This table covers estimated Vickers hardness, transverse speed of sound, volume per atom and longitudinal speed of sound for 11 crystals of space group Cm that contain phosphorus. The numbers come from calculations. They were run in VASP with PBEsol.

| crystal | estimated Vickers hardness (GPa) | transverse speed of sound (km/s) | volume per atom (Å³) | longitudinal speed of sound (km/s) |
|---|---|---|---|---|
| Al2GaP2N | 9 | 4.22 | 16.5 | 7.5 |
| Al2AsP | 6 | 3.73 | 21.6 | 6.7 |
| Al3Ga2AsP4 | 7 | 3.74 | 20.8 | 6.6 |
| Al4As3P | 6 | 3.41 | 22.3 | 6.2 |
| Al2InAsP2 | 6 | 3.23 | 22.8 | 5.8 |
| Al5SbAs3P | 6 | 3.24 | 23.5 | 5.8 |
| Al3SbAsP | 6 | 3.22 | 24.0 | 5.8 |
| Al4Sb2AsP | 5 | 3.01 | 25.2 | 5.4 |
| Al2In3SbP4 | 5 | 2.79 | 24.9 | 5.1 |
| AlIn2AsP2 | 5 | 2.77 | 24.5 | 5.1 |
| GaIn2As2P | 5 | 2.51 | 25.3 | 4.5 |

The transverse speed of sound and the volume per atom tend to move in opposite directions. A higher transverse speed of sound usually comes with a smaller volume per atom. Al4Sb2AsP and AlIn2AsP2 break this trend. Al4Sb2AsP has the higher transverse speed of sound of the two, 3.01 km/s against 2.77 km/s. Yet its volume per atom is larger: 25.2 Å³ against 24.5 Å³.

Among these crystals, GaIn2As2P has the largest volume per atom. Al2GaP2N has the smallest one. Averages help here. The 3 crystals that contain gallium reach a mean volume per atom of 20.9 Å³. The rest give a mean of 23.6 Å³.